**Crystals of space group P3m1: densities of states near the Fermi level**

For 9 crystals of space group P3m1 we calculated the densities of states near the Fermi level with SCAN, using VASP, and the results are collected in the following table. The calculations start from structures that had already been relaxed with r2SCAN+rVV10. Note for the mean atomic mass: it comes from the formula alone, not from the calculations.

| crystal | mean atomic mass (u) | DOS within 0.2 eV of the Fermi level (states/eV per atom) |
|---|---|---|
| WPbSe2S2 | 102.2 | 0.339 |
| HfTiTe2Se2 | 106.6 | 0.279 |
| Hf2TaSe4S2 | 102.0 | 0.291 |
| HfSi3Ge2C2 | 54.0 | 0.255 |
| WSnSe2S2 | 87.4 | 0.236 |
| TiWSe2S2 | 75.6 | 0.300 |
| ZrWSe2S2 | 82.9 | 0.292 |
| HfWSe2S2 | 97.4 | 0.265 |
| HfSnTe2Se2 | 118.4 | 0.167 |

We see no clear link between the density of states near the Fermi level and the mean atomic mass among these crystals. The highest density of states near the Fermi level belongs to WPbSe2S2 (0.339 states/eV per atom). The lowest density of states near the Fermi level belongs to HfSnTe2Se2 (0.167 states/eV per atom).

Calculations of this kind do not show whether all of these crystals can actually be made, and some of them exist only on paper.